### Table of band gap and maximum atomic spin moment for single layers

This table reports calculated band gap and maximum atomic spin moment for 17 single layers. The calculations were made with WC in GPAW 26.7.0. The crystal structures were relaxed beforehand with a different method, PBEsol.

\begin{tabular}{lrr}
\hline
crystal & band gap (eV) & max. spin moment of an atom (μB) \\
\hline
MnCdCl4 & 2.07 & 4.375 \\
MnCdBrCl3 & 2.03 & 4.373 \\
MnCdBr2Cl2 & 1.98 & 4.372 \\
MnCdBr3Cl & 1.87 & 4.362 \\
MnCdBr4 & 1.80 & 4.354 \\
CrIBr2 & 1.42 & 2.753 \\
CrI3 & 1.32 & 2.779 \\
CrClO & 0.71 & 2.702 \\
ZrVSe2S2 & 0.00 & 1.004 \\
FePS3 & 0.00 & 2.609 \\
HfVSe2S2 & 0.00 & 1.059 \\
VSnS4 & 0.00 & 0.683 \\
ZrVTe2Se2 & 0.00 & 1.265 \\
MnPS3 & 0.00 & 4.039 \\
NiPS3 & 0.00 & 1.103 \\
NiO & 0.00 & 0.810 \\
VBrO & 0.00 & 1.795 \\
\hline
\end{tabular}

As a tendency, the band gap and the maximum atomic spin moment rise together: the crystals whose band gap is larger are mostly those whose maximum atomic spin moment is larger. CrClO does not fit this tendency: its band gap is larger than that of MnPS3 (0.71 eV against 0.00 eV), yet its maximum atomic spin moment is smaller (2.702 μB against 4.039 μB).